**Calculated mean nearest-neighbour distance and surface energy of films with (010) faces**

Calculated values of mean nearest-neighbour distance and surface energy are reported here for 13 films with (010) faces. All calculations used PET-OMat-S as implemented in UPET.

```
crystal,crystal structure,film,mean nearest-neighbour distance (Å),surface energy (J/m²)
Ti2VCN2(010),Immm,4.2 Å,2.02,1.3
Cu2SiSe3(010),Cc,11.6 Å,2.32,0.3
Si3Ge4Sn2C(010),Imm2,6.0 Å,2.38,0.9
PtSi(010),Pnma,7.3 Å,2.39,1.4
Fe3Ni(010),Cmmm,3.9 Å,2.43,2.3
FeMo(010),Cmme,6.3 Å,2.52,2.5
WMoSi4(010),Pmmn,11.8 Å,2.56,2.2
TiAlAs(010),Fdd2,4.4 Å,2.58,1.3
WMo(010),Cmmm,4.4 Å,2.58,2.9
TiAl4W(010),Amm2,9.6 Å,2.69,1.7
Pb6SeS5(010),C2/m,12.6 Å,2.79,0.3
TaNbBi2(010),Imm2,7.8 Å,2.86,0.1
Ba2Bi3(010),Immm,7.8 Å,3.32,0.4
```

Within this set, mean nearest-neighbour distance does not follow surface energy in any clear way. Separating the 3 crystals that contain molybdenum from the others gives mean surface energies of 2.5 J/m² and 1.0 J/m², respectively.